**Crystals that contain indium: effective hole mass, band gap and formation energy**

Here are 8 crystals that contain indium. For each I give the effective hole mass, band gap and formation energy as I calculated them at the PBE level with GPAW 26.7.0.

| crystal | hole mass (mₑ) | band gap (eV) | formation energy (eV/atom) |
|---|---|---|---|
| Y3ScIn4O12 (R3) | 2.65 | 2.6 | -2.52 |
| In2TeS (Fdd2) | 0.54 | 1.0 | -0.39 |
| AlIn5P6 (Pm) | 0.16 | 0.8 | -0.31 |
| InBN2 (R3m) | 0.32 | 0.8 | 0.21 |
| Al6GaInB4As12 (P1) | 0.17 | 0.5 | -0.12 |
| ScIn2BN4 (Pm) | 0.82 | 0.9 | -0.27 |
| InBN2 (P-4m2) | 0.28 | 0.7 | 0.08 |
| Al5InP6 (Cm) | 0.41 | 1.8 | -0.56 |

- The spread in band gap is set by Y3ScIn4O12, at 2.6 eV, and Al6GaInB4As12, at 0.5 eV.
- As far as I can see, band gap tends to drop as formation energy rises in this set.
- Compare InBN2 (R3m) with Al6GaInB4As12. The formation energy of InBN2 (R3m) is 0.21 eV/atom, that of Al6GaInB4As12 -0.12 eV/atom, but the band gap of InBN2 (R3m), 0.8 eV, is larger than that of Al6GaInB4As12, 0.5 eV.
- I averaged the band gap separately: 0.7 eV for the 4 crystals that contain boron, and 1.6 eV for the rest.